Listed below are the lattice parameter c and volume per atom of 15 crystals with the rutile structure, as calculated using SevenNet-l3i5 and the SevenNet 0.13.0 code. Only the mean atomic mass is taken directly from the formula rather than from the calculations.

```
crystal	mean atomic mass (u)	c (Å)	volume per atom (Å³)
MnF2	31.0	3.348	13.8
SiO2	20.0	2.693	8.0
CdF2	50.1	3.558	16.1
RuPb2	171.8	3.381	26.3
MgH2	8.8	3.002	10.2
MgF2	20.8	3.088	11.3
NbS2	52.3	3.352	20.6
NiF2	32.2	3.118	11.5
IrO2	74.7	3.190	11.0
TeO2	53.2	3.424	14.8
RuO2	44.4	3.139	10.8
CaF2	26.0	3.591	16.4
ZrO2	41.1	3.287	13.3
HfO2	70.2	3.227	12.7
TiO2	26.6	2.970	10.7
```

The data suggest that the volume per atom is generally larger in crystals whose lattice parameter c is larger. Not all crystals follow this pattern. The lattice parameter c is larger for CdF2 (3.558 Å) than for RuPb2 (3.381 Å), whereas the volume per atom of CdF2 (16.1 Å³) is smaller than that of RuPb2 (26.3 Å³). IrO2 and NiF2 likewise do not follow the tendency. With 3.190 Å, the lattice parameter c of IrO2 is larger than the 3.118 Å of NiF2, but its volume per atom (11.0 Å³) is smaller than that of NiF2 (11.5 Å³). The series TiO2 10.7 Å³, ZrO2 13.3 Å³, HfO2 12.7 Å³ shows no monotonic trend in the volume per atom down the group.